## Transverse speeds of sound for a set of crystals of space group Fm-3m

For this exercise I calculated the transverse speeds of sound of 14 crystals of space group Fm-3m with r2SCAN, running VASP, and collected the results in the table below. Unlike the other columns, the mean atomic mass needs no calculation beyond the formula.

```json
[
  {"crystal": "BaCaSn2O6", "transverse speed of sound (km/s)": 4.01, "mean atomic mass (u)": 51.08},
  {"crystal": "Ca6SiGeO2", "transverse speed of sound (km/s)": 4.33, "mean atomic mass (u)": 37.32},
  {"crystal": "Ba2TiNbO6", "transverse speed of sound (km/s)": 4.09, "mean atomic mass (u)": 51.14},
  {"crystal": "Cs2ReCl6", "transverse speed of sound (km/s)": 1.35, "mean atomic mass (u)": 73.86},
  {"crystal": "Ca2NbAlO6", "transverse speed of sound (km/s)": 5.11, "mean atomic mass (u)": 29.60},
  {"crystal": "Ba2MnTeO6", "transverse speed of sound (km/s)": 3.23, "mean atomic mass (u)": 55.32},
  {"crystal": "Ba2TiMoO6", "transverse speed of sound (km/s)": 4.05, "mean atomic mass (u)": 51.45},
  {"crystal": "Ba6GeSnO2", "transverse speed of sound (km/s)": 2.26, "mean atomic mass (u)": 104.73},
  {"crystal": "K2PtCl6", "transverse speed of sound (km/s)": 1.68, "mean atomic mass (u)": 54.00},
  {"crystal": "Ba2NbAlO6", "transverse speed of sound (km/s)": 4.05, "mean atomic mass (u)": 49.05},
  {"crystal": "Sr2YFeO6", "transverse speed of sound (km/s)": 3.66, "mean atomic mass (u)": 41.60},
  {"crystal": "WMo3", "transverse speed of sound (km/s)": 3.30, "mean atomic mass (u)": 117.92},
  {"crystal": "Sr2NbAlO6", "transverse speed of sound (km/s)": 4.62, "mean atomic mass (u)": 39.11},
  {"crystal": "MnNi6Sn", "transverse speed of sound (km/s)": 3.06, "mean atomic mass (u)": 65.73}
]
```

The transverse speed of sound ranges from 1.35 km/s for Cs2ReCl6 up to 5.11 km/s for Ca2NbAlO6. I see a tendency for mean atomic mass and transverse speed of sound to move in opposite directions, with some exceptions. Not every pair fits. The transverse speed of sound of WMo3 is higher than that of K2PtCl6 (3.30 km/s against 1.68 km/s), although the mean atomic mass of WMo3 is higher (117.92 u against 54.00 u). If I take only the 10 crystals that contain oxygen, the mean transverse speed of sound is 3.94 km/s. Without them it is 2.35 km/s. I find a steady decrease in the transverse speed of sound along Ca2NbAlO6 5.11 km/s, Sr2NbAlO6 4.62 km/s, Ba2NbAlO6 4.05 km/s, a series in which just one element moves down a group.